Lattice parameter a, shear modulus, elastic constant C44 and density across crystals of the Cu3Au type

Here are lattice parameter a, shear modulus, elastic constant C44 and density for 8 crystals of the Cu3Au type. None of these are measured. They were calculated with PET-OMat-S in UPET.

```
crystal  a (Å)  shear modulus (GPa)  C44 (GPa)  density (g/cm³)
MnAl3    3.868                 60.5       67.5            3.898
YGa3     4.293                 32.2       31.1            6.257
YIn3     4.661                 18.0       22.0            7.106
Ni3Sn    3.723                 74.6       92.4            9.485
YTl3     4.781                 16.5       19.4           10.671
PrTl3    4.870                 13.8       21.9           10.842
Pd3Ru    3.904                 75.9      100.9           11.733
Cu3Au    3.769                 41.6       60.4           12.024
```

- The shear modulus ranges from 13.8 GPa for PrTl3 to 75.9 GPa for Pd3Ru.
- There is a tendency here. A higher elastic constant C44 mostly means a higher shear modulus.
- The tendency does not hold for PrTl3 and YTl3. The elastic constant C44 is 21.9 GPa for PrTl3 and 19.4 GPa for YTl3. The shear modulus is 13.8 GPa for PrTl3 and 16.5 GPa for YTl3, so lower for PrTl3.
- Group the crystals. 3 of them contain yttrium, with a mean shear modulus of 22.2 GPa. The others give a mean of 53.3 GPa.